# Band gap, electron affinity and ionisation energy across a set of films that contain oxygen

The table lists band gap, electron affinity and ionisation energy for 9 films that contain oxygen, all calculated with r2SCAN+D4 in the unnamed plane-wave code.

\begin{tabular}{lrrrrr}
\hline
crystal & crystal structure & film & band gap (eV) & electron affinity (eV) & ionisation energy (eV) \\
\hline
LaBiTeO2(100) & I4mm & 6.1 Å & 0.38 & 4.222 & 4.603 \\
In2O3(0001) & R-3c & 9.7 Å & 1.97 & 4.570 & 6.538 \\
Sr3SiO(001) & Pnma & 7.0 Å & 0.32 & 1.673 & 1.991 \\
SrZnO2(010) & Pnma & 5.0 Å & 1.49 & 2.602 & 4.093 \\
MgO(110) & rock salt & 7.5 Å & 2.54 & 2.242 & 4.781 \\
Ba2Sr2P2O(100) & I4/mmm & 9.6 Å & 0.92 & 1.310 & 2.235 \\
Th2CeO6(001) & Immm & 11.7 Å & 2.00 & 2.656 & 4.658 \\
KAg2AsO4(100) & I-42m & 11.8 Å & 0.98 & 4.487 & 5.466 \\
Mg3ZnO4(110) & P4/mmm & 4.2 Å & 2.89 & 2.077 & 4.971 \\
\hline
\end{tabular}

A tendency is clear: where the ionisation energy is higher, the electron affinity is mostly larger too. Against the trend, the electron affinity of Mg3ZnO4(110) (2.077 eV) is smaller than that of LaBiTeO2(100) (4.222 eV), even though the ionisation energy of Mg3ZnO4(110) is higher, 4.971 eV against 4.603 eV. Of the crystals in the table, In2O3(0001) has the highest ionisation energy, 6.538 eV, and Sr3SiO(001) the lowest ionisation energy, 1.991 eV.